Substitution energy, change in volume per atom and density of states near the Fermi level calculated for carbon-doped crystals that contain nitrogen

The following table contains calculated values of substitution energy, change in volume per atom and density of states near the Fermi level for 13 carbon-doped crystals that contain nitrogen. The calculations were carried out in Quantum ESPRESSO with PBE.

| crystal | crystal structure | defect | substitution energy (eV) | change in volume (%) | DOS within 0.4 eV of the Fermi level (states/eV per atom) |
|---|---|---|---|---|---|
| WN | WC type | C-doped, +1.2% biaxial strain in the (0001) plane, cell of 36 atoms | -0.70 | -0.1 | 0.51 |
| WMoN2 | P3m1 | C-doped, cell of 32 atoms | 0.61 | 0.1 | 0.43 |
| TaN | NiAs type | C-doped, cell of 36 atoms | 0.77 | 0.1 | 0.20 |
| TaNbN2 | P-6m2 | C-doped, cell of 36 atoms | 0.88 | 0.2 | 0.23 |
| MoN | P6_3mc | C-doped, cell of 32 atoms | 0.82 | 0.2 | 0.43 |
| NbN | NiAs type | C-doped, cell of 36 atoms | 1.02 | 0.2 | 0.24 |
| TaMoN | P4/nmm | C-doped, cell of 24 atoms | 0.86 | 0.4 | 0.29 |
| Zr2HfTiN4 | R3m | C-doped, cell of 32 atoms | 1.29 | 0.4 | 0.34 |
| Hf3TiN4 | Pm-3m | C-doped, cell of 32 atoms | 1.12 | 0.5 | 0.36 |
| HfTiN2 | P4/mmm | C-doped, cell of 32 atoms | 1.31 | 0.5 | 0.40 |
| Ti2NbN3 | P-3m1 | C-doped, cell of 24 atoms | 1.45 | 0.5 | 0.42 |
| Zr2AlN | P6_3/mmc | C-doped, cell of 32 atoms | 1.39 | 0.6 | 0.38 |
| Ti2N | I4_1/amd | C-doped, cell of 30 atoms | 1.90 | 0.6 | 0.50 |

A larger change in volume per atom mostly goes with a higher substitution energy in this table, but not in every case. Not all crystals follow the trend, as C-doped TaMoN and C-doped NbN show. The change in volume per atom is larger for C-doped TaMoN (0.4 % versus 0.2 %), but the substitution energy of C-doped TaMoN, 0.86 eV, is lower than that of C-doped NbN, 1.02 eV. The lowest substitution energy in this set, -0.70 eV, belongs to C-doped WN, and the highest substitution energy, 1.90 eV, belongs to C-doped Ti2N.